Density of states near the Fermi level, degree of spin polarisation near the Fermi level and net spin moment per atom computed for crystals that contain nickel

The table lists the density of states near the Fermi level, degree of spin polarisation near the Fermi level and net spin moment per atom of 11 crystals that contain nickel, calculated with optB88-vdW in VASP 6.6.1. Structure relaxation was done separately, with PBEsol, before these runs. Mean atomic masses need no calculation of the kind above. They are read off the chemical formula.

\begin{tabular}{lrrrrr}
\hline
crystal & structure & mean atomic mass (u) & DOS within 0.2 eV of the Fermi level (states/eV per atom) & degree of spin polarisation (\%) & net moment per atom (μB) \\
\hline
Co2Ni3Pt3 & P4mm & 110 & 1.45 & 63.29 & 0.821 \\
CoNiCuPt & Pmmm & 94 & 1.34 & 63.49 & 0.654 \\
CoNi2Pt & P2/m & 93 & 1.34 & 68.17 & 0.815 \\
CoNi6Cu & P4/mmm & 59 & 1.18 & 71.33 & 0.613 \\
FeNi & R-3m & 57 & 1.17 & 51.19 & 1.562 \\
MnCoNiPt & Pmmm & 92 & 1.09 & 35.00 & 1.087 \\
MnFeNi4Pd2 & P4/mmm & 70 & 0.74 & 40.30 & 1.196 \\
MnNi2Ge & Heusler & 61 & 0.69 & 26.48 & 0.926 \\
FeCoNiPt & Pmmm & 92 & 0.68 & 36.90 & 1.359 \\
Fe2CoNi4Pt & Pmmm & 75 & 0.68 & 46.78 & 1.261 \\
Fe2CoNi2Pt3 & Pmmm & 109 & 0.68 & 44.08 & 1.252 \\
\hline
\end{tabular}

The degree of spin polarisation near the Fermi level is highest for CoNi6Cu, at 71.33 %, and lowest for MnNi2Ge, at 26.48 %. There is a tendency for the density of states near the Fermi level to be higher when the degree of spin polarisation near the Fermi level is higher. The tendency does not hold for Fe2CoNi4Pt and MnCoNiPt. Although Fe2CoNi4Pt has a higher degree of spin polarisation near the Fermi level (46.78 % against 35.00 %), its density of states near the Fermi level of 0.68 states/eV per atom is lower than the 1.09 states/eV per atom of MnCoNiPt. Averaged over the 3 crystals that contain manganese, the degree of spin polarisation near the Fermi level is 33.93 %. For the rest it is 55.65 %.